The table lists the gap between filled and empty levels, maximum shift of a host atom and defect formation energy of 10 point defects in crystals that contain silicon. We calculate all values with PBEsol in VASP 6.6.1.

```
crystal	crystal structure	defect	gap between filled and empty levels (eV)	max. shift of a host atom (Å)	defect formation energy (eV)
SiGeO4	P2_1	Si-on-Ge antisite, cell of 24 atoms	4.41	0.142	-3.5
Si5GeN8	I-4	Ge-on-Si antisite (site 1 of 2), cell of 28 atoms	3.57	0.091	2.4
SiO2	P4_12_12	H interstitial, cell of 25 atoms	3.37	0.034	2.4
Si3Ge3N8	Cc	Ge-on-Si antisite (site 1 of 3), cell of 28 atoms	3.29	0.099	2.3
Ge2SiN4	Cc	Si-on-Ge antisite (site 2 of 2), cell of 28 atoms	2.65	0.097	-2.3
SiPb6O8	P6_3mc	Si interstitial, cell of 31 atoms	0.40	0.849	-0.2
Na4SiO4	P-1	Na vacancy (site 1 of 4), cell of 35 atoms	0.00	0.189	3.6
Si14GeSn	Cm	Si vacancy (site 10 of 10), cell of 31 atoms	0.00	1.084	1.8
Si13Sn	R3m	Si interstitial, cell of 43 atoms	0.00	1.286	2.3
NiSi3P4	I-42m	P interstitial, cell of 33 atoms	0.00	0.952	2.5
```

Averaged over the 5 crystals that contain germanium, the gap between filled and empty levels is 2.78 eV. For the remaining crystals, the mean is 0.75 eV. As a rule, the table shows a smaller maximum shift of a host atom for crystals whose gap between filled and empty levels is larger. Compared with the H interstitial in SiO2, the Si-on-Ge antisite in SiGeO4 goes against the trend. It has a larger gap between filled and empty levels, 4.41 eV instead of 3.37 eV, and still its maximum shift of a host atom of 0.142 Å is larger than the 0.034 Å of the H interstitial in SiO2.